Maximum shift of a host atom and gap between filled and empty levels of point defects in crystals that contain titanium

The maximum shift of a host atom and gap between filled and empty levels listed here for 8 point defects in crystals that contain titanium are calculated values. We obtained them with PBEsol in the unnamed plane-wave code.

| crystal | crystal structure | defect | max. shift of a host atom (Å) | gap between filled and empty levels (eV) |
|---|---|---|---|---|
| Mg4HfTiO8 | C2/m | H interstitial, cell of 29 atoms | 0.2 | 0.000 |
| Zr2HfTiO8 | C222 | Ti interstitial, cell of 37 atoms | 0.6 | 0.084 |
| Ba4Ti2PtO10 | Cmce | H interstitial, cell of 35 atoms | 0.5 | 0.581 |
| TiZnO3 | R-3 | Zn vacancy, cell of 39 atoms | 0.2 | 0.000 |
| TiCdCu2S4 | I-42m | Cd-on-Cu antisite, cell of 32 atoms | 0.2 | 0.000 |
| Ti3Ga | P6_3/mmc | Ti vacancy, cell of 23 atoms | 0.2 | 0.000 |
| SrTiO3 | I4/mcm | Sr-on-Ti antisite, cell of 40 atoms | 0.8 | 0.534 |
| Y2Ti2O7 | Fd-3m | Li interstitial, cell of 45 atoms | 0.2 | 0.289 |

Across the table, a larger gap between filled and empty levels tends to go with a larger maximum shift of a host atom. Compare the H interstitial in Ba4Ti2PtO10 with the Ti interstitial in Zr2HfTiO8. Although the H interstitial in Ba4Ti2PtO10 has the larger gap between filled and empty levels (0.581 eV, against 0.084 eV), its maximum shift of a host atom of 0.5 Å is smaller than the 0.6 Å of the Ti interstitial in Zr2HfTiO8.